Given below are minimum direct gaps of 10 crystals of space group P2_1/m, as calculated with r2SCAN using VASP. The crystal structures had been relaxed with a different method, PBEsol, before these calculations. The mean atomic mass column is fixed by composition and is not a result of the calculations.

```
crystal   mean atomic mass (u)  minimum direct gap (eV)
Pb3TeSe2                 151.2                      0.7
BaSeO3                    52.9                      4.2
ZrHfO4                    55.6                      4.9
Rb2AgPO4                  46.7                      2.8
MgCd3S4                   61.2                      1.3
GeSnO2                    55.8                      2.2
ZnSnO2                    54.0                      1.7
ZrHfS4                    66.3                      1.3
TaNbO5                    50.6                      3.2
Hf2GeN4                   69.4                      2.0
```

At 4.9 eV, the minimum direct gap of ZrHfO4 is the largest in the table. The smallest is that of Pb3TeSe2, at 0.7 eV. A tendency is seen: as the mean atomic mass rises, the minimum direct gap mostly falls.

Against this trend, the minimum direct gap of ZrHfO4 (4.9 eV) is larger than that of Rb2AgPO4 (2.8 eV), even though the mean atomic mass of ZrHfO4 (55.6 u) is higher than that of Rb2AgPO4 (46.7 u). Similar mean atomic mass does not imply similar minimum direct gap, as shown by ZrHfO4 (55.6 u, 4.9 eV) and GeSnO2 (55.8 u, 2.2 eV). Averaged over the 6 crystals that contain oxygen, the minimum direct gap is 3.2 eV. Over the remaining crystals it is 1.3 eV.